**Volume per atom, density, formation energy and Fermi velocity of crystals of two elements: calculated values**

Listed below are 8 crystals of two elements with their volume per atom, density, formation energy and Fermi velocity. These are calculated values, obtained with PBE in VASP 6.6.1.

| crystal | structure | volume per atom (Å³) | density (g/cm³) | formation energy (eV/atom) | mean Fermi velocity (×10⁵ m/s) |
|---|---|---|---|---|---|
| TaC | NiAs type | 11.83 | 13.55 | -0.2997 | 4.71 |
| MgAg3 | Cmmm | 18.14 | 7.96 | -0.1264 | 11.15 |
| AgSn3 | P-6m2 | 25.33 | 7.60 | 0.0614 | 9.58 |
| MnCo2 | CdI2 type | 10.37 | 9.22 | 0.0965 | 2.75 |
| Cu3Ru | R-3m | 12.62 | 9.59 | 0.1532 | 4.33 |
| Al2Pb | Immm | 22.94 | 6.30 | 0.2271 | 12.07 |
| SiSn | rock salt | 22.55 | 5.40 | 0.3449 | 12.64 |
| FeGe | P6_3/mmc | 17.71 | 6.02 | 0.3674 | 2.74 |

The density and the formation energy tend to move in opposite directions: crystals with a higher density mostly show a lower formation energy. An exception can be seen in Cu3Ru, whose density (9.59 g/cm³) is higher than that of MgAg3 (7.96 g/cm³), while its formation energy (0.1532 eV/atom) is higher than that of MgAg3 (-0.1264 eV/atom). In the table, FeGe has the highest formation energy and TaC the lowest formation energy, with values of 0.3674 eV/atom and -0.2997 eV/atom respectively.